# Calculated maximum shift of a host atom, defect formation energy and maximum gap near the Fermi level of gallium interstitials

For each of 13 gallium interstitials, the workflow calculated the maximum shift of a host atom, defect formation energy and maximum gap near the Fermi level with PBE, using VASP. The results are collected in the following table.

| crystal | crystal structure | defect | max. shift of a host atom (Å) | defect formation energy (eV) | max. gap near the Fermi level (eV) |
|---|---|---|---|---|---|
| ScGa3O6 | P-3m1 | Ga interstitial, cell of 31 atoms | 1.1 | 3.8 | 1.679 |
| GaIn5P6 | P3m1 | Ga interstitial, cell of 37 atoms | 0.1 | 2.2 | 0.282 |
| GaN | wurtzite | Ga interstitial, cell of 37 atoms | 0.9 | 9.2 | 0.941 |
| AlGaIn2N4 | Pm | Ga interstitial, cell of 33 atoms | 1.0 | 4.9 | 0.831 |
| AlGaIn2O6 | P-6m2 | Ga interstitial, cell of 31 atoms | 1.1 | 4.4 | 0.927 |
| GaAlP2 | R3m | Ga interstitial, cell of 29 atoms | 0.3 | 3.5 | 0.794 |
| AlGa4InN6 | P3m1 | Ga interstitial, cell of 37 atoms | 1.2 | 5.4 | 0.753 |
| GaP | R-3m | Ga interstitial, cell of 29 atoms | 0.2 | 2.7 | 0.610 |
| AlGa2InO6 | R3 | Ga interstitial, cell of 41 atoms | 1.4 | 6.1 | 1.746 |
| Ga3AlN4 | P3m1 | Ga interstitial, cell of 33 atoms | 0.6 | 9.1 | 1.010 |
| GaAgO2 | P6_3/mmc | Ga interstitial, cell of 33 atoms | 1.4 | 2.4 | 0.659 |
| GaAlN2 | P3m1 | Ga interstitial, cell of 49 atoms | 1.9 | 8.6 | 1.170 |
| GaInN2 | R3m | Ga interstitial, cell of 29 atoms | 1.1 | 5.0 | 0.702 |

Among all entries, the Ga interstitial in GaN shows the highest defect formation energy and the Ga interstitial in GaIn5P6 the lowest defect formation energy, with values of 9.2 eV and 2.2 eV respectively. In general, a larger maximum gap near the Fermi level goes along with a higher defect formation energy in these crystals, with some exceptions.

A counterexample appears with the Ga interstitial in ScGa3O6 and the Ga interstitial in AlGa4InN6: with 1.679 eV against 0.753 eV, the Ga interstitial in ScGa3O6 has the larger maximum gap near the Fermi level, and still its defect formation energy is lower, at 3.8 eV compared with 5.4 eV. The tendency is broken by the Ga interstitial in AlGa2InO6 and the Ga interstitial in GaN as well, since the Ga interstitial in AlGa2InO6 has the larger maximum gap near the Fermi level (1.746 eV against 0.941 eV) while its defect formation energy, 6.1 eV, is lower than the 9.2 eV of the Ga interstitial in GaN. A mean defect formation energy of 7.0 eV is found for the 6 crystals that contain nitrogen, and one of 3.6 eV for the remaining crystals. A similar maximum gap near the Fermi level, 0.941 eV for the Ga interstitial in GaN and 0.927 eV for the Ga interstitial in AlGaIn2O6, does not lead to a similar defect formation energy here: the values are 9.2 eV and 4.4 eV. All defects are treated as neutral, with energies given for atoms exchanged with the pure elements.